For 12 crystals of space group P4/mmm, net spin moments per atom were calculated with r2SCAN, using VASP 6.6.1. The results are tabulated below. These calculations start from structures relaxed with PBEsol. Atomic masses were taken from the formulas. They are not calculation output.

\begin{tabular}{lrr}
\hline
crystal & net moment per atom (μB) & mean atomic mass (u) \\
\hline
Na5NiSO2 & 0.1 & 26.41 \\
Sr2CrCuO4 & 0.5 & 44.35 \\
Sr2FeSnO6 & 0.4 & 44.58 \\
La3Al2FeO9 & 0.2 & 44.70 \\
BaSr2Ru3O9 & 0.4 & 50.65 \\
BaFe2PbO6 & 0.8 & 55.22 \\
Eu2TiSnO6 & 1.4 & 56.65 \\
Ba2RuSnO6 & 0.2 & 59.04 \\
Sr2CrAuO4 & 0.5 & 61.03 \\
Fe2Ni3Ru & 1.3 & 64.81 \\
MnFeRh2 & 0.0 & 79.15 \\
BaRu2Sb2S & 0.3 & 102.51 \\
\hline
\end{tabular}

The largest net spin moment per atom in the table belongs to Eu2TiSnO6 (1.4 μB), the smallest to MnFeRh2 (0.0 μB). No clear link between mean atomic mass and net spin moment per atom appears in these data.